This table holds entropy at 298 K, maximum zone-centre phonon frequency without LO shift and heat capacity at 300 K of 7 crystals with the zinc-blende structure, all worked out by calculation in Quantum ESPRESSO 7.5 with PBE.

| crystal | entropy at 298 K (J/(K·mol of atoms)) | max. phonon at Γ, no LO shift (cm⁻¹) | isobaric heat capacity at 300 K (J/(K·mol of atoms)) |
|---|---|---|---|
| ZnSe | 37.2 | 195.5 | 23.94 |
| CdS | 37.1 | 217.2 | 23.40 |
| AlSb | 33.4 | 304.2 | 22.96 |
| BeSe | 21.8 | 494.7 | 20.01 |
| AlP | 21.1 | 426.9 | 20.76 |
| BeS | 15.2 | 560.9 | 18.29 |
| BN | 3.4 | 1029.2 | 8.29 |

Every crystal ranked high in maximum zone-centre phonon frequency without LO shift ranks correspondingly low in heat capacity at 300 K, and the two orders are exact mirror images. The maximum zone-centre phonon frequency without LO shift ranges from 195.5 cm⁻¹ for ZnSe to 1029.2 cm⁻¹ for BN.